Minimum direct gap and electron affinity for a set of films with (11-20) faces that contain tellurium

The table lists minimum direct gap and electron affinity for 18 films with (11-20) faces that contain tellurium. All values were calculated with PBE in VASP.

| crystal | crystal structure | film | minimum direct gap (eV) | electron affinity (eV) |
|---|---|---|---|---|
| Bi4Te3(11-20) | R-3m | 8.9 Å | 0.311 | 4.00 |
| GaAuTe2(11-20) | R3m | 6.8 Å | 0.362 | 4.55 |
| NaBiTeSe(11-20) | R3m | 6.5 Å | 0.654 | 3.98 |
| Li5Ga5Te8Se2(11-20) | – | 11 Å, Se at the surface | 0.726 | 4.49 |
| GeSnTeSe(11-20) | R3m | 8.5 Å | 0.854 | 4.02 |
| ZnCdTeSe(11-20) | R3m | 19.7 Å | 1.018 | 4.38 |
| CdHg2Te2S(11-20) | P3m1 | 6.8 Å | 1.026 | 4.21 |
| Mg2ZnHgTe4(11-20) | R3m | 11.4 Å | 1.357 | 3.97 |
| MgHgTeSe(11-20) | R3m | 6.7 Å | 1.375 | 3.99 |
| Pb2TeSe(11-20) | R-3m | 4.5 Å | 1.388 | 3.47 |
| ZnCd2Te3(11-20) | P3m1 | 9.1 Å | 1.454 | 3.85 |
| Zn2Hg3Te3Se2(11-20) | R3m | 4.5 Å | 1.528 | 3.83 |
| MgCd3Te2Se2(11-20) | P3m1 | 9.0 Å | 1.617 | 3.95 |
| MgCdTe2(11-20) | R3m | 11.6 Å | 1.724 | 3.80 |
| ZnTe(11-20) | wurtzite | 10.9 Å | 1.838 | 3.46 |
| Cd2TeSe(11-20) | R3m | 4.5 Å | 1.906 | 3.68 |
| ZnHgTeS(11-20) | P3m1 | 4.3 Å | 1.999 | 3.75 |
| Zn4CdTe2S3(11-20) | R3m | 4.1 Å | 2.505 | 3.26 |

The electron affinity is largest for GaAuTe2(11-20) and smallest for Zn4CdTe2S3(11-20), at 4.55 eV and 3.26 eV respectively. On the whole, minimum direct gap runs against electron affinity: where the electron affinity is larger, the minimum direct gap tends to be smaller.

Compare CdHg2Te2S(11-20) with NaBiTeSe(11-20). CdHg2Te2S(11-20) has the larger electron affinity, 4.21 eV against 3.98 eV, and still its minimum direct gap of 1.026 eV is larger than the 0.654 eV of NaBiTeSe(11-20). The electron affinity barely separates Bi4Te3(11-20) (4.00 eV) from Mg2ZnHgTe4(11-20) (3.97 eV), whereas the minimum direct gap does: 0.311 eV against 1.357 eV.